**Computed ionisation energy and electron affinity of selected films with (110) faces**

The table lists the ionisation energy and electron affinity of 11 films with (110) faces, calculated with PBE in GPAW. Structural relaxation preceded the calculations and was carried out with r2SCAN.

| crystal | crystal structure | film | ionisation energy (eV) | electron affinity (eV) |
|---|---|---|---|---|
| AlN(110) | zinc blende | 7.8 Å | 5.4 | 3.0 |
| ScN(110) | zinc blende | 10.3 Å | 3.6 | 2.1 |
| AlSb(110) | zinc blende | 13.1 Å | 4.7 | 3.9 |
| ZnSiP2(110) | I-42d | 7.6 Å | 5.5 | 4.6 |
| BN(110) | zinc blende | 3.8 Å | 6.1 | 5.6 |
| GaP(110) | zinc blende | 17.5 Å | 5.3 | 4.1 |
| CdO(110) | zinc blende | 9.0 Å | 5.6 | 5.1 |
| CdSiBi2(110) | I-42d | 11.5 Å | 4.1 | 3.9 |
| GaN(110) | zinc blende | 6.4 Å | 5.8 | 4.1 |
| PbSe(110) | rock salt | 11.0 Å | 4.2 | 4.1 |
| InAs(110) | zinc blende | 10.7 Å | 4.7 | 4.0 |

Among the entries, the highest ionisation energy belongs to BN(110), at 6.1 eV, and the lowest to ScN(110), at 3.6 eV. For the majority of entries, a higher ionisation energy is accompanied by a larger electron affinity. The tendency does not hold for AlN(110) relative to PbSe(110): with 5.4 eV against 4.2 eV, AlN(110) has the higher ionisation energy, but its electron affinity of 3.0 eV is smaller than that of PbSe(110), 4.1 eV.